**Crystals of two elements: Fermi velocity and density of states near the Fermi level**

This table holds the Fermi velocity and density of states near the Fermi level of 9 crystals of two elements. The numbers come from LAK calculations run in VASP 6.6.1. We did not relax the structures with the same method. The relaxation was done before, with PBEsol. The mean atomic mass is not a calculated result. It follows from the formula.

| crystal | structure | mean atomic mass (u) | mean Fermi velocity (×10⁵ m/s) | DOS within 0.2 eV of the Fermi level (states/eV per atom) |
|---|---|---|---|---|
| HfN | rock salt | 96 | 11.3 | 0.29 |
| AlCu | R-3m | 45 | 9.5 | 0.31 |
| CuGe2 | I4/mmm | 70 | 9.8 | 0.38 |
| VRh3 | Cu3Au type | 90 | 5.2 | 0.53 |
| VPd3 | I4/mmm | 93 | 3.8 | 0.63 |
| RuMo2 | I4/mmm | 98 | 6.6 | 0.70 |
| TiRu | R-3m | 74 | 5.6 | 0.71 |
| TiMo | R-3m | 72 | 4.4 | 1.06 |
| TaAs | wurtzite | 128 | 4.2 | 1.10 |

As a rule, a higher Fermi velocity comes with a lower density of states near the Fermi level. There may be exceptions. Compare RuMo2 (Fermi velocity 6.6 ×10⁵ m/s, density of states near the Fermi level 0.70 states/eV per atom) with VRh3 (Fermi velocity 5.2 ×10⁵ m/s, density of states near the Fermi level 0.53 states/eV per atom). RuMo2 has the higher Fermi velocity, yet the higher density of states near the Fermi level.